For 9 crystals that contain selenium, the band gaps were calculated with HSE06 using VASP 6.6.1, and the results are gathered in the following table. Structural relaxation had been performed earlier with r2SCAN+D3(BJ), and the resulting crystal structures were used as they were. The column of mean atomic masses stands apart from the rest, as these values follow from the formula rather than from the calculations.

| crystal | structure | mean atomic mass (u) | band gap (eV) |
|---|---|---|---|
| Sb2Se3 | R-3m | 96.1 | 0.3 |
| HgSnSe2 | R3m | 119.3 | 0.6 |
| ZrHf3Se8 | C2/m | 104.9 | 1.1 |
| ZrSn3Se8 | P-3m1 | 89.9 | 0.8 |
| ZnHgSe2 | C2/m | 106.0 | 0.0 |
| Mo2TeSeS2 | P3m1 | 77.1 | 0.8 |
| Sn2SeS3 | P-3m1 | 68.8 | 2.0 |
| Sb2TeSe2 | R-3m | 105.8 | 0.6 |
| SnSeS | P-3m1 | 76.6 | 1.3 |

As a rough tendency, rather than a strict rule, the band gap is smaller for those crystals whose mean atomic mass is higher. The comparison between HgSnSe2 and Sb2Se3 does not fit this picture. The mean atomic mass of HgSnSe2 is 119.3 u, higher than the 96.1 u of Sb2Se3, but the band gap of HgSnSe2 is larger, at 0.6 eV compared with 0.3 eV.